Calculated effective hole mass and minimum direct gap for crystals of four elements

For 6 crystals of four elements, the table gives the effective hole mass and minimum direct gap as calculated with LDA. The calculations were run in VASP. The relaxation of the structures was done separately, with r2SCAN+rVV10, before these calculations. The mean atomic mass is given by the formula alone, so it is not a calculated result.

```
crystal    structure  mean atomic mass (u)  hole mass (mₑ)  minimum direct gap (eV)
Ca2TaBiO6       Pmm2                    57            1.22                     1.95
AgCNO             Cm                    37            1.59                     2.20
WMoTeS3       P2_1/m                    84            1.05                     1.19
GeSnPb2F8       P4mm                    63            2.85                     3.39
WMoTeSe3          Cm                   107            1.08                     1.09
TaPb2BiO6       Pmm2                    90            1.40                     1.45
```

GeSnPb2F8 has the largest effective hole mass in the table, 2.85 mₑ, and WMoTeS3 the smallest, 1.05 mₑ. As a rule, a larger minimum direct gap goes with a larger effective hole mass in this table, with some exceptions. Ca2TaBiO6 and TaPb2BiO6 go against this. The minimum direct gap of Ca2TaBiO6 is larger (1.95 eV against 1.45 eV), but its effective hole mass is smaller than that of TaPb2BiO6 (1.22 mₑ against 1.40 mₑ).